Computed minimum optical phonon frequency and volume per atom for crystals with the cubic Laves structure

This table gives calculated values, not measured ones: the minimum optical phonon frequency and volume per atom of 12 crystals with the cubic Laves structure, obtained with PET-MAD-S 1.6 in UPET 0.3.1.

| crystal | min. optical phonon at Γ (cm⁻¹) | volume per atom (Å³) |
|---|---|---|
| BeCu2 | -164 | 11.75 |
| Zn2Si | -121 | 15.20 |
| ScSn2 | -97 | 25.33 |
| ZnAu2 | -62 | 18.74 |
| HfV2 | -54 | 16.34 |
| SrIr2 | -31 | 19.09 |
| HfTa2 | 96 | 20.28 |
| Li2Mg | 100 | 19.90 |
| V2W | 126 | 13.98 |
| HfCr2 | 140 | 14.74 |
| TaBe2 | 152 | 11.40 |
| CaAl2 | 184 | 21.30 |

In this table, the volume per atom and the minimum optical phonon frequency show no clear relation. ScSn2 has the largest volume per atom in the table, at 25.33 Å³, and TaBe2 the smallest, at 11.40 Å³. The phonon frequencies below follow the usual convention, in which a negative sign marks an imaginary frequency. An imaginary frequency indicates that the structure is not stable as it stands.